Listed are 10 crystals that contain tungsten together with their density, mean nearest-neighbour distance and formation energy. The numbers come from calculations with PBEsol, run in VASP 6.6.1. The mean atomic mass in the table is taken from the formula, not from the calculations.

```
crystal    structure  density (g/cm³)  mean atomic mass (u)  mean nearest-neighbour distance (Å)  formation energy (eV/atom)
WSb2            Pnnm             10.5                142.45                               2.7431                       0.363
Rh3W        P6_3/mmc             14.7                123.14                               2.6738                      −0.300
TiW3N2          Imm2             14.7                104.57                               2.0914                      −0.624
WC          wurtzite             13.1                 97.93                               1.9741                       0.480
Co5W            Pmmm             11.9                 79.75                               2.4273                       0.061
W3MoSi7Ge       I4mm              9.4                 76.39                               2.5923                      −0.426
W2Si3C5        I-4m2              7.5                 51.20                               1.9236                       0.193
CrW3O12         I4mm              6.1                 49.72                               1.7829                      −1.987
WGeO5           Pmma              6.6                 48.07                               1.8340                      −1.738
VWO5          Pmn2_1              5.9                 44.97                               1.8087                      −2.257
```

At 2.7431 Å, WSb2 tops the table in mean nearest-neighbour distance, while CrW3O12 sits at the bottom with 1.7829 Å. As a rough rule in this set, the larger the mean nearest-neighbour distance, the higher the mean atomic mass, with some pairs breaking the pattern. There are exceptions, W3MoSi7Ge among them. Its mean nearest-neighbour distance (2.5923 Å) is larger than that of TiW3N2 (2.0914 Å), while its mean atomic mass (76.39 u) is lower than that of TiW3N2 (104.57 u).